For 10 single layers, mean nearest-neighbour distance and effective hole mass were computed at the rSCAN level using GPAW 26.7.0 and are summarized in the table.

| crystal | mean nearest-neighbour distance (Å) | hole mass (mₑ) |
|---|---|---|
| CaI2 | 3.15 | 0.609 |
| CdSnTe2 | 2.83 | 0.772 |
| MgI2 | 2.94 | 0.637 |
| CdF2 | 2.24 | 1.741 |
| CdI2 | 3.01 | 0.755 |
| CdSnS2 | 2.49 | 0.600 |
| HfSeS | 2.59 | 0.226 |
| CdSnSe2 | 2.62 | 0.652 |
| MoTeSe | 2.60 | 0.753 |
| Mo3Te3SeS2 | 2.53 | 8.822 |

Mo3Te3SeS2 has the largest effective hole mass in the table (8.822 mₑ), and HfSeS has the smallest effective hole mass (0.226 mₑ). No correlation between effective hole mass and mean nearest-neighbour distance can be identified from these values.